Calculations with r2SCAN+rVV10 in the unnamed code provide the change in volume per atom and distance to the site's neighbours of 10 phosphorus-doped crystals that contain nitrogen, which are set out in the table below.

\begin{tabular}{lrrrr}
\hline
crystal & crystal structure & defect & change in volume (\%) & mean distance to neighbours (Å) \\
\hline
Ti2AlN & P6\_3/mmc & P-doped, cell of 32 atoms & 3.6 & 2.249 \\
Y4HfN5 & I4/m & P-doped, cell of 30 atoms & 3.6 & 2.564 \\
GaN & zinc blende & P-doped, cell of 54 atoms & 2.4 & 2.185 \\
ZnGaNO & Pca2\_1 & P-doped, cell of 32 atoms & 3.9 & 2.228 \\
KCSN & Pbcm & P-doped, cell of 32 atoms & 4.2 & 1.587 \\
W2N3 & P6\_3/mmc & P-doped, cell of 40 atoms & 1.2 & 2.460 \\
ZrHf2Ta3N6 & P3m1 & P-doped, cell of 48 atoms & 2.2 & 2.367 \\
Mg3N2 & P6\_3/mmc & P-doped, cell of 70 atoms & 2.0 & 2.468 \\
NbMo3C2N2 & P3m1 & P-doped, cell of 32 atoms & 2.8 & 2.332 \\
CdSiN2 & Pna2\_1 & P-doped, cell of 32 atoms & 4.2 & 2.157 \\
\hline
\end{tabular}

The largest distance to the site's neighbours in the table is found for P-doped Y4HfN5, namely 2.564 Å, and the smallest for P-doped KCSN, namely 1.587 Å. As a rough tendency, rather than a strict rule, the change in volume per atom is smaller for those crystals whose distance to the site's neighbours is larger. The comparison between P-doped Y4HfN5 and P-doped ZrHf2Ta3N6 does not fit this picture. The distance to the site's neighbours of P-doped Y4HfN5 is 2.564 Å, larger than the 2.367 Å of P-doped ZrHf2Ta3N6, but the change in volume per atom of P-doped Y4HfN5 is larger, at 3.6 % compared with 2.2 %. Although the distance to the site's neighbours of P-doped GaN (2.185 Å) is almost identical to that of P-doped CdSiN2 (2.157 Å), the two differ markedly in change in volume per atom, with 2.4 % against 4.2 %.